Calculated with PBE in SIESTA, the densities of states near the Fermi level of 11 crystals that contain silicon are collected in the table below. The crystal structures were relaxed beforehand with PBEsol. The mean atomic mass is not a calculated result but follows from the formula.

\begin{tabular}{lrr}
\hline
crystal & DOS within 0.2 eV of the Fermi level (states/eV per atom) & mean atomic mass (u) \\
\hline
Hf3SiN4 (Pm-3m) & 0.28 & 77.45 \\
TiTa2SiC2 (P-3m1) & 0.60 & 76.98 \\
Rh2SiGe (Pmc2\_1) & 0.35 & 76.63 \\
SrSi2Sn2 (P-3m1) & 0.26 & 76.24 \\
ZrNb3Si2Ge2 (Pmm2) & 0.54 & 71.42 \\
IrRuSi4 (P4/mmm) & 0.55 & 67.61 \\
CoNiSiGe (P2\_1) & 0.45 & 54.59 \\
CoNiSiGe (Pmn2\_1) & 0.36 & 54.59 \\
TiMo2Si6 (C222) & 0.39 & 45.36 \\
VSi2 (P6\_222) & 0.56 & 35.70 \\
Si7C (Amm2) & 0.09 & 26.08 \\
\hline
\end{tabular}

Of all entries, TiTa2SiC2 reaches the highest density of states near the Fermi level (0.60 states/eV per atom) and Si7C the lowest (0.09 states/eV per atom). The mean atomic mass does not follow the density of states near the Fermi level in any clear way here.